Table of volume per atom and transverse speed of sound for crystals of two elements

Each row is one of 6 crystals of two elements. The columns hold volume per atom and transverse speed of sound. The values come from PBEsol+U calculations run in SIESTA 5.4.2.

```
crystal          volume per atom (Å³)  transverse speed of sound (km/s)
NiO (R-3m)                       9.08                              4.13
NiO (rock salt)                  9.16                              3.91
MgO (rock salt)                  9.53                              6.01
ZnO (rock salt)                  9.65                              2.96
MnF2 (P4_2/mnm)                 13.15                              2.73
SnO (rock salt)                 16.25                              2.09
```

The volumes per atom mostly run against the transverse speeds of sound. A crystal with a higher transverse speed of sound usually has a smaller volume per atom. MgO and NiO (R-3m) run against this tendency. The transverse speed of sound of MgO is higher, at 6.01 km/s against 4.13 km/s. Yet its volume per atom is larger, at 9.53 Å³ against 9.08 Å³. The transverse speed of sound ranges from 2.09 km/s for SnO to 6.01 km/s for MgO.